### Calculated maximum atomic spin moment and gap between filled and empty levels for point defects in crystals that contain silicon

The table below lists maximum atomic spin moment and gap between filled and empty levels for 6 point defects in crystals that contain silicon. All values are calculated, using PBE in VASP 6.6.1.

| crystal | crystal structure | defect | max. spin moment of an atom (μB) | gap between filled and empty levels (eV) |
|---|---|---|---|---|
| Si2SnO6 | C2 | Al-doped, cell of 36 atoms | 0.13 | 0.00 |
| SiGeO4 | Cc | 16.7% Al | 0.24 | 0.04 |
| Mg2SiSnN4 | I-4 | Mg vacancy (site 2 of 2), cell of 39 atoms | 0.24 | 0.00 |
| Y2Si2O7 | C2/m | 16.7% Ga | 0.30 | 0.05 |
| Si2GeN4 | Pm | N interstitial, cell of 29 atoms | 0.30 | 0.75 |
| SiO2 | Imma | Si vacancy, cell of 35 atoms | 0.74 | 0.39 |

Crystals with a larger maximum atomic spin moment mostly have a larger gap between filled and empty levels as well. It's a tendency, not a rule. It doesn't hold for every pair. The Si vacancy in SiO2 has a maximum atomic spin moment of 0.74 μB and the N interstitial in Si2GeN4 one of 0.30 μB. Still, the gap between filled and empty levels of the Si vacancy in SiO2 (0.39 eV) is smaller than that of the N interstitial in Si2GeN4 (0.75 eV).